# Net spin moments per atom of crystals of three elements

For 10 crystals of three elements, net spin moments per atom were calculated with HSEsol, using the unnamed plane-wave code. The results are collected below. Structure relaxation had been done beforehand with PBE. Mean atomic masses are taken from the formulas, not from the calculations.

```
crystal   structure  mean atomic mass (u)  net moment per atom (μB)
Li2VO3           Cc                  18.8                       0.2
VBO3           R-3c                  21.9                       0.4
TiVO4            Pc                  27.1                       0.2
Mn2HN          R-3m                  31.2                       1.6
NbMoO5         Amm2                  38.4                       0.1
V3WO8          Cmmm                  38.7                       0.4
Zr11VO24       Pmm2                  40.0                       0.0
TiMoN2         P3m1                  43.0                       0.1
LaNiO3         R-3c                  49.1                       0.2
LaGd3S6        P3m1                  80.3                       2.1
```

No consistent trend connects the mean atomic masses to the net spin moments per atom in this set.